**Computed density and density of states near the Fermi level of crystals that contain selenium**

For 6 crystals that contain selenium, r2SCAN calculations in GPAW 26.7.0 yield the density and density of states near the Fermi level shown in the table.

| crystal | structure | density (g/cm³) | DOS within 0.2 eV of the Fermi level (states/eV per atom) |
|---|---|---|---|
| MgCuSe2 | P-6m2 | 4.6 | 0.422 |
| Ir3Pb2Se2 | R-3m | 13.3 | 0.281 |
| InAgSe2 | P3m1 | 5.6 | 0.167 |
| Cd4Sb2Se | P-6m2 | 5.4 | 0.128 |
| P2SeO2 | I4/mmm | 4.5 | 0.115 |
| As2SeO2 | I4/mmm | 6.1 | 0.042 |

The density gives no useful indication of the density of states near the Fermi level here. Ir3Pb2Se2 has the highest density in the table, at 13.3 g/cm³, and P2SeO2 the lowest, at 4.5 g/cm³.